# Formation energy and volume per atom for crystals of the Cu3Au type that contain tin

The following table gives formation energy and volume per atom for 8 crystals of the Cu3Au type that contain tin. These are calculated values, obtained with VASP 6.6.1 at the r2SCAN level. Mean atomic masses are taken from the formulae rather than from the calculations.

| crystal | formation energy (eV/atom) | mean atomic mass (u) | volume per atom (Å³) |
|---|---|---|---|
| La3Sn | -0.560 | 133.9 | 32.139 |
| Pd3Sn | -0.499 | 109.5 | 16.092 |
| EuSn3 | -0.491 | 127.0 | 26.709 |
| GdSn3 | -0.421 | 128.3 | 25.951 |
| Ni3Sn | -0.152 | 73.7 | 12.553 |
| Mg3Sn | -0.138 | 47.9 | 21.985 |
| NaSn3 | -0.053 | 94.8 | 26.120 |
| CuSn3 | 0.379 | 104.9 | 23.291 |

The largest volume per atom belongs to La3Sn (32.139 Å³) and the smallest to Ni3Sn (12.553 Å³). There is a general tendency for the volume per atom to be larger where the mean atomic mass is higher. Compare Pd3Sn with NaSn3: mean atomic mass 109.5 u against 94.8 u, volume per atom 16.092 Å³ against 26.120 Å³. Here the higher mean atomic mass comes with a smaller volume per atom, contrary to the tendency.